**Crystals of space group Cc that contain oxygen compared by maximum atomic spin moments**

For this comparison I took 13 crystals of space group Cc that contain oxygen and calculated their maximum atomic spin moments with r2SCAN, using VASP. The geometries were relaxed beforehand, using PBE+U. I include the mean atomic mass for reference. It depends only on the formula.

| crystal | max. spin moment of an atom (μB) | mean atomic mass (u) |
|---|---|---|
| FeAg4O3 | 3.7 | 66.9 |
| Ba3SrCo2O6 | 2.5 | 59.5 |
| Cs2KFe2O4 | 3.9 | 53.4 |
| Ba2CrFeO5 | 3.9 | 51.4 |
| GaCd2FeO5 | 4.1 | 47.8 |
| Fe4Sb2O9 | 3.7 | 40.7 |
| BaCaFe4O7 | 3.9 | 39.4 |
| Rb2V2ZnO7 | 0.0 | 37.5 |
| Na3NiAgO3 | 1.5 | 35.4 |
| CaNbFeO5 | 4.0 | 33.6 |
| CaV2GeO6 | 2.0 | 31.1 |
| Mg2VGaO5 | 1.9 | 27.7 |
| Li4Fe2OF8 | 4.2 | 20.5 |

The maximum atomic spin moment tells me little about the mean atomic mass here. The two do not seem to be related in any clear way.

Keep in mind that calculations of this sort leave open whether all of these crystals can be made, and some exist only on paper.